### Crystals that contain lead: calculated minimum direct gaps

Calculations with rSCAN, carried out in VASP 6.6.1, provide the minimum direct gaps of the 7 crystals that contain lead listed below. Structural relaxation was carried out in advance with PBEsol, not with the method used for the values reported here. The values of mean atomic mass were taken from the formulas and are not outputs of the calculations.

| crystal | structure | mean atomic mass (u) | minimum direct gap (eV) |
|---|---|---|---|
| Pb2SeS | Pmn2_1 | 131.36 | 0.50 |
| CdPb2TeSe2 | Imm2 | 135.39 | 1.16 |
| HfTiPb2O6 | P4/mmm | 73.68 | 1.97 |
| ZnPbSb4O12 | P-31m | 52.87 | 2.71 |
| MgPbSb4O12 | P-31m | 50.59 | 3.06 |
| CaPbSb4O12 | P-31m | 51.46 | 3.34 |
| SrPbSb4O12 | P-31m | 54.10 | 3.37 |

In general, crystals with a larger minimum direct gap have a lower mean atomic mass, although the relation is not strict. This does not hold for SrPbSb4O12 and MgPbSb4O12. The minimum direct gap is 3.37 eV for SrPbSb4O12 and 3.06 eV for MgPbSb4O12, whereas the mean atomic mass is 54.10 u for SrPbSb4O12 and 50.59 u for MgPbSb4O12, so that the mean atomic mass of SrPbSb4O12 is higher. Where only one element changes, moving down a group of the periodic table, the minimum direct gap rises at each step: MgPbSb4O12 3.06 eV, CaPbSb4O12 3.34 eV, SrPbSb4O12 3.37 eV.